Results for films that contain nickel: work function and density of states near the Fermi level

The table lists the work function and density of states near the Fermi level of 17 films that contain nickel. All values were calculated with PBE in Quantum ESPRESSO 7.5.

```json
[
  {"crystal": "NiCuRu(110)", "crystal structure": "I4mm", "film": "5.5 Å", "work function (eV)": 4.755, "DOS within 0.2 eV of the Fermi level (states/eV per atom)": 1.55},
  {"crystal": "NiS(001)", "crystal structure": "–", "film": "14 Å, S at the surface", "work function (eV)": 5.189, "DOS within 0.2 eV of the Fermi level (states/eV per atom)": 0.79},
  {"crystal": "Ni4ReMo(100)", "crystal structure": "C2/m", "film": "7.6 Å", "work function (eV)": 5.147, "DOS within 0.2 eV of the Fermi level (states/eV per atom)": 1.09},
  {"crystal": "CoNiRuSi6(100)", "crystal structure": "Imm2", "film": "5.7 Å", "work function (eV)": 4.808, "DOS within 0.2 eV of the Fermi level (states/eV per atom)": 0.40},
  {"crystal": "NiRuGe2(100)", "crystal structure": "P2_1", "film": "9.5 Å", "work function (eV)": 4.397, "DOS within 0.2 eV of the Fermi level (states/eV per atom)": 0.56},
  {"crystal": "ScNi2Si2(100)", "crystal structure": "I4/mmm", "film": "5.7 Å", "work function (eV)": 4.402, "DOS within 0.2 eV of the Fermi level (states/eV per atom)": 0.73},
  {"crystal": "Al3NiRhIr(110)", "crystal structure": "P4mm", "film": "6.3 Å", "work function (eV)": 4.853, "DOS within 0.2 eV of the Fermi level (states/eV per atom)": 0.45},
  {"crystal": "NiPt2Mo(100)", "crystal structure": "–", "film": "9 Å, Ni at the surface", "work function (eV)": 4.838, "DOS within 0.2 eV of the Fermi level (states/eV per atom)": 1.16},
  {"crystal": "InNi2Bi(100)", "crystal structure": "Pmn2_1", "film": "6.1 Å", "work function (eV)": 4.345, "DOS within 0.2 eV of the Fermi level (states/eV per atom)": 0.77},
  {"crystal": "La2InNi2(101)", "crystal structure": "P4/mbm", "film": "6.9 Å", "work function (eV)": 2.976, "DOS within 0.2 eV of the Fermi level (states/eV per atom)": 0.70},
  {"crystal": "NiSb2(010)", "crystal structure": "Pnnm", "film": "15.9 Å", "work function (eV)": 4.432, "DOS within 0.2 eV of the Fermi level (states/eV per atom)": 0.50},
  {"crystal": "NiPdSi2(010)", "crystal structure": "Pmn2_1", "film": "10.9 Å", "work function (eV)": 4.748, "DOS within 0.2 eV of the Fermi level (states/eV per atom)": 0.35},
  {"crystal": "CoNiSi4(100)", "crystal structure": "C2/m", "film": "18.7 Å", "work function (eV)": 4.905, "DOS within 0.2 eV of the Fermi level (states/eV per atom)": 0.21},
  {"crystal": "FeNi3(111)", "crystal structure": "Cu3Au type", "film": "8.2 Å", "work function (eV)": 5.009, "DOS within 0.2 eV of the Fermi level (states/eV per atom)": 0.84},
  {"crystal": "VCrNi4(010)", "crystal structure": "–", "film": "7 Å, Cr at the surface", "work function (eV)": 4.518, "DOS within 0.2 eV of the Fermi level (states/eV per atom)": 1.24},
  {"crystal": "Al5Fe2Ni7(110)", "crystal structure": "–", "film": "14 Å, Fe at the surface", "work function (eV)": 4.694, "DOS within 0.2 eV of the Fermi level (states/eV per atom)": 0.65},
  {"crystal": "Al3NiCuIr(110)", "crystal structure": "P4mm", "film": "6.3 Å", "work function (eV)": 4.773, "DOS within 0.2 eV of the Fermi level (states/eV per atom)": 0.55}
]
```

The density of states near the Fermi level and the work function are not clearly related here. NiS(001) has the largest work function in the table, at 5.189 eV. La2InNi2(101) has the smallest, at 2.976 eV.